Results for crystals that contain oxygen: effective hole mass, density and band gap

For 10 crystals that contain oxygen, the effective hole mass, density and band gap were calculated with r2SCAN, using VASP. The values are collected below.

| crystal | structure | hole mass (mₑ) | density (g/cm³) | band gap (eV) |
|---|---|---|---|---|
| Cs2CO3 | P6_3/mcm | 2.13 | 4.39 | 3.8 |
| Sn2SeO3 | R-3m | 2.13 | 5.90 | 2.1 |
| Ba3SrTaNbO9 | P3m1 | 1.87 | 6.49 | 3.6 |
| LuYTaNbO8 | P2 | 1.79 | 7.63 | 4.0 |
| Rb3BrO | Pm-3m | 1.10 | 3.54 | 0.8 |
| GaBiO3 | Cm | 0.96 | 8.30 | 2.6 |
| SrTiAl2O6 | P4/mmm | 0.67 | 4.83 | 0.6 |
| Ca3SeO2 | P-3m1 | 0.57 | 3.67 | 1.7 |
| MgZnCd2O4 | Amm2 | 0.55 | 5.36 | 1.0 |
| Ag2HgSiTe2SeO | Cm | 0.42 | 6.12 | 0.6 |

As a tendency, the crystals with the larger effective hole masses are also those with the larger band gaps, with some exceptions. One case against the tendency: Sn2SeO3 has an effective hole mass of 2.13 mₑ and LuYTaNbO8 one of 1.79 mₑ, but the band gap of Sn2SeO3 (2.1 eV) is smaller than that of LuYTaNbO8 (4.0 eV).